**Sheets that contain selenium: band gap, mean nearest-neighbour distance and interlayer binding energy**

rev-vdW-DF2 calculations in VASP supply the band gap, mean nearest-neighbour distance and interlayer binding energy for the 9 sheets that contain selenium of this table.

```
crystal                            form  band gap (eV)  mean nearest-neighbour distance (Å)  binding energy of the two layers (J/m²)
PbSe               parallel, Pb over Se           0.47                                 2.81                                    0.170
MoTeSe    turned 180°, Te over a hollow           0.81                                 2.61                                    0.330
Cr2TeSe2  parallel, Te over a deeper Se           0.00                                 2.58                                    0.378
GeSe               parallel, Ge over Se           1.54                                 2.56                                    0.157
TiSe2     parallel, Se over a deeper Se           0.00                                 2.55                                    0.390
WSe2            turned 180°, Se over Se           1.47                                 2.54                                    0.236
MoSe2              parallel, Se over Se           1.39                                 2.54                                    0.228
Ga2TeSe      parallel, Te over a hollow           0.85                                 2.52                                    0.252
GaSe               parallel, Se over Ga           1.35                                 2.47                                    0.247
```

In most cases, a crystal with a higher interlayer binding energy has a smaller band gap. One exception is GaSe. It has a higher interlayer binding energy than PbSe, 0.247 J/m² against 0.170 J/m², but a larger band gap, 1.35 eV against 0.47 eV.